**Calculated formation energy, mean nearest-neighbour distance and density for crystals that contain yttrium**

Calculated formation energy, mean nearest-neighbour distance and density for 11 crystals that contain yttrium (PBEsol, GPAW).

| crystal | structure | formation energy (eV/atom) | mean nearest-neighbour distance (Å) | density (g/cm³) |
|---|---|---|---|---|
| Ba2YTaO6 | P4/mmm | −3.111 | 2.2089 | 7.08 |
| YPO4 | I4_1/amd | −3.099 | 1.6790 | 4.28 |
| BaY2CoO5 | Immm | −2.803 | 2.1951 | 6.32 |
| KYAg10 | P6/mmm | −0.026 | 2.8424 | 8.28 |
| YZrFe4 | F-43m | −0.197 | 2.6281 | 7.67 |
| YTaMo4 | F-43m | 0.087 | 2.8130 | 10.16 |
| LuYSi2O7 | C2 | −3.250 | 1.7476 | 5.10 |
| Y2AlP3 | P-6m2 | −1.028 | 2.7093 | 4.03 |
| YAg3Si2 | P6/mmm | −0.155 | 2.6982 | 7.14 |
| Y3InPN3 | P4/mmm | −1.038 | 2.4436 | 5.87 |
| RbYCdN2 | Ima2 | −0.291 | 2.4045 | 4.39 |

KYAg10 has the largest mean nearest-neighbour distance, at 2.8424 Å. YPO4 has the smallest, at 1.6790 Å. Where the formation energy is higher, the mean nearest-neighbour distance tends to be larger as well. YZrFe4 goes against this: its formation energy is higher than that of Y2AlP3 (−0.197 eV/atom against −1.028 eV/atom), yet its mean nearest-neighbour distance of 2.6281 Å is smaller than the 2.7093 Å of Y2AlP3. Although Ba2YTaO6 and YPO4 are close in formation energy, at −3.111 eV/atom and −3.099 eV/atom, their mean nearest-neighbour distances of 2.2089 Å and 1.6790 Å are well apart.